The table below lists the formation energy, mean nearest-neighbour distance and density of 14 crystals that contain lead, as calculated with PBEsol in VASP 6.6.1. Unlike the other columns, the mean atomic mass was not calculated but taken from the formula.

| crystal | structure | formation energy (eV/atom) | mean nearest-neighbour distance (Å) | mean atomic mass (u) | density (g/cm³) |
|---|---|---|---|---|---|
| MgZn2Pb3Te6 | P3m1 | -0.31 | 2.83 | 129 | 5.891 |
| Cd2PbTe2Se | Imm2 | -0.32 | 2.78 | 128 | 5.934 |
| SiPbAs2 | R3m | 0.27 | 2.53 | 96 | 5.968 |
| Ge4PbSe5 | I4/mmm | -0.26 | 2.72 | 89 | 6.402 |
| SrZr2PbO6 | Pmm2 | -2.97 | 2.15 | 57 | 6.648 |
| Sn4Pb2Te3Se3 | P2/m | -0.39 | 3.04 | 126 | 7.111 |
| SiPb3 | R3m | 0.44 | 2.77 | 162 | 7.627 |
| MgNi4Si2Pb | P-6m2 | -0.37 | 2.41 | 65 | 7.961 |
| Ti2SnPb3O9 | Cm | -2.10 | 2.03 | 65 | 8.451 |
| Sn2Pb3O7 | Cmcm | -1.41 | 2.17 | 81 | 9.265 |
| Hg2PbP2 | Cmcm | 0.08 | 2.57 | 134 | 9.599 |
| HfSnPb2O6 | Amm2 | -2.08 | 2.13 | 81 | 9.673 |
| CdPtPb | half-Heusler | -0.20 | 2.82 | 172 | 12.394 |
| MoPb2 | P6_422 | 0.67 | 2.96 | 170 | 13.115 |

No crystal in the table exceeds Sn4Pb2Te3Se3 in mean nearest-neighbour distance, which reaches 3.04 Å there, and none falls below Ti2SnPb3O9, at 2.03 Å. By and large, mean atomic mass and mean nearest-neighbour distance rise together in this table, with a higher mean atomic mass usually meaning a larger mean nearest-neighbour distance. The tendency has exceptions. One is SiPb3, which has a higher mean atomic mass than Sn4Pb2Te3Se3 (162 u against 126 u) but a mean nearest-neighbour distance of 2.77 Å, smaller than the 3.04 Å of Sn4Pb2Te3Se3.